Crystals of space group I4/mmm: densities

The entries in the table are the densities of 10 crystals of space group I4/mmm, computed with PET-OMat-S in UPET 0.3.1. The column with the mean atomic mass is taken from the formula of each crystal rather than computed.

```
crystal	mean atomic mass (u)	density (g/cm³)
Cd3Br4F2	77.2	4.0
Rb5Cd2As3	87.7	4.2
CaCu2Si2	44.7	4.5
Sr4Ti3O10	38.5	4.9
Y3InN4	54.7	6.3
SrPd2Ge2	89.1	7.2
Nb8Cr	88.4	8.3
HfMo2Si2	85.3	8.7
GdRu2Ge2	100.9	9.2
AgW2	158.5	16.0
```

As a rule, though not always, a crystal with a higher mean atomic mass also has a higher density. Cd3Br4F2 and Sr4Ti3O10 go against this trend. Cd3Br4F2 has the higher mean atomic mass of the two (77.2 u against 38.5 u), yet its density, 4.0 g/cm³, is lower than that of Sr4Ti3O10, 4.9 g/cm³.

Why is Cd3Br4F2 less dense than Sr4Ti3O10 when its atoms are heavier? The volume per atom of Cd3Br4F2 is 31.669 Å³, against 12.963 Å³ for Sr4Ti3O10. Because density equals the mean atomic mass divided by the volume per atom, the extra room taken by each atom of Cd3Br4F2 accounts for its lower density. Of the crystals listed, AgW2 has the highest density, 16.0 g/cm³, and Cd3Br4F2 the lowest, 4.0 g/cm³.